Table of band gaps for crystals that contain indium

The table lists the calculated band gaps of 10 crystals that contain indium, obtained with PBE in SIESTA. All structures are those obtained by prior relaxation with r2SCAN. The mean atomic mass follows directly from the composition and is not a result of the calculations. Some of these crystals exist only on paper, and calculations of this kind cannot show whether all of them can be made.

| crystal | structure | band gap (eV) | mean atomic mass (u) |
|---|---|---|---|
| InB5Sb5As | Cm | 0.00 | 71.05 |
| Ba10Al10InSn | Pmm2 | 0.00 | 85.30 |
| In5AgTe3 | P-62m | 0.00 | 118.31 |
| InCu3O2 | Cmme | 0.00 | 56.24 |
| Sc4InN5 | I4/mmm | 0.21 | 36.47 |
| YSc2InN4 | I4/mmm | 0.65 | 43.71 |
| Lu2Sc2Ga2InN7 | Imm2 | 0.96 | 56.58 |
| YSc2In2N5 | Imm2 | 1.00 | 47.85 |
| ZnAlInO4 | Imma | 2.24 | 38.74 |
| AlInO3 | R-3c | 2.25 | 37.96 |

The mean atomic mass of InCu3O2 (56.24 u) is close to that of Lu2Sc2Ga2InN7 (56.58 u), while the band gap is 0.00 eV and 0.96 eV respectively. Mean atomic mass and band gap tend to move in opposite directions, a higher mean atomic mass mostly going with a smaller band gap. YSc2In2N5 departs from this: its mean atomic mass is higher than that of Sc4InN5 (47.85 u against 36.47 u), yet its band gap is larger (1.00 eV against 0.21 eV). The 3 crystals that contain oxygen have a mean band gap of 1.50 eV, the others one of 0.40 eV.